The following table covers 8 crystals of space group Pm that contain selenium and gives their mean nearest-neighbour distances as calculated with PET-MAD-S 1.6 in UPET. The calculations do not produce the mean atomic mass. The formula determines it.

| crystal | mean atomic mass (u) | mean nearest-neighbour distance (Å) |
|---|---|---|
| Pb2TeSe | 155 | 3.123 |
| SnPbTeSe | 133 | 2.962 |
| Zn2Pb4Te5Se | 140 | 2.824 |
| In2Ag2Te3Se | 113 | 2.699 |
| Pt2Te3Se | 142 | 2.637 |
| Cd2SeS | 84 | 2.571 |
| Zn2Hg2Te2SeS | 112 | 2.566 |
| MgZn2CdSe4 | 73 | 2.495 |

In general, where the mean atomic mass is higher, the mean nearest-neighbour distance is larger too. Pt2Te3Se and SnPbTeSe go the other way. Pt2Te3Se has the higher mean atomic mass, 142 u against 133 u, and still its mean nearest-neighbour distance is smaller, 2.637 Å against 2.962 Å. At 3.123 Å, the mean nearest-neighbour distance of Pb2TeSe is the largest in the set. MgZn2CdSe4 has the smallest, 2.495 Å.